Calculated lattice parameter c and mean nearest-neighbour distance for crystals of space group R3m that contain selenium

The table lists the lattice parameter c and mean nearest-neighbour distance of 8 crystals of space group R3m that contain selenium, calculated with PBEsol+D3(BJ) in VASP. The mean atomic mass is not a calculated result but follows from the formula.

| crystal | mean atomic mass (u) | c (Å) | mean nearest-neighbour distance (Å) |
|---|---|---|---|
| LiAlSe2 | 48 | 19.6257 | 2.340 |
| BiSbTe2Se | 133 | 28.6229 | 2.986 |
| Hg2TeSe | 152 | 21.6852 | 2.669 |
| Al2TeSe | 65 | 24.3536 | 2.532 |
| In2TeSe | 109 | 24.7008 | 2.716 |
| AlCuSe2 | 62 | 18.7523 | 2.340 |
| In2SeS | 85 | 23.8417 | 2.565 |
| AlAgSe2 | 73 | 20.0589 | 2.395 |

- BiSbTe2Se tops the table in lattice parameter c with 28.6229 Å, while AlCuSe2 is at the bottom with 18.7523 Å.
- On the whole, the lattice parameter c is larger where the mean nearest-neighbour distance is larger.
- Not all crystals follow this. Hg2TeSe has a larger mean nearest-neighbour distance than Al2TeSe (2.669 Å against 2.532 Å) but a smaller lattice parameter c (21.6852 Å against 24.3536 Å).
- The lattice parameter c averages 24.8406 Å among the 4 crystals that contain tellurium and 20.5696 Å among the rest.